# Computed Young's modulus, effective hole mass and longitudinal speed of sound for crystals of space group P-4m2

I've put the Young's modulus, effective hole mass and longitudinal speed of sound of 12 crystals of space group P-4m2 into the table below. The figures come from PBEsol calculations run in VASP 6.6.1.

```
crystal	Young's modulus (GPa)	hole mass (mₑ)	longitudinal speed of sound (km/s)
Cu2ICl	37	0.5	3.6
MgZnCd2Te4	41	0.2	3.4
Mg3HgS4	47	0.6	4.8
MgZn3Se4	63	0.3	4.4
MgZnCd2O4	75	0.3	5.2
Zn2SeS	81	0.3	4.9
Al3GaSb2As2	86	0.2	4.9
Al3CuAs2Se2	87	0.3	5.3
Be4Te3Se	105	0.3	4.9
Al3InP4	107	0.3	6.7
MgZnO2	115	0.8	6.7
Al2Ga3InP6	116	0.3	6.2
```

Of all the crystals here, Al2Ga3InP6 has the highest Young's modulus (116 GPa) and Cu2ICl the lowest (37 GPa). In most cases a higher Young's modulus goes with a higher longitudinal speed of sound, although there are exceptions. Al3GaSb2As2 has a higher Young's modulus than MgZnCd2O4 (86 GPa against 75 GPa), but its longitudinal speed of sound, 4.9 km/s, is lower than that of MgZnCd2O4, 5.2 km/s. The Young's modulus hardly differs between Be4Te3Se (105 GPa) and Al3InP4 (107 GPa), whereas the longitudinal speed of sound does: 4.9 km/s for Be4Te3Se, 6.7 km/s for Al3InP4.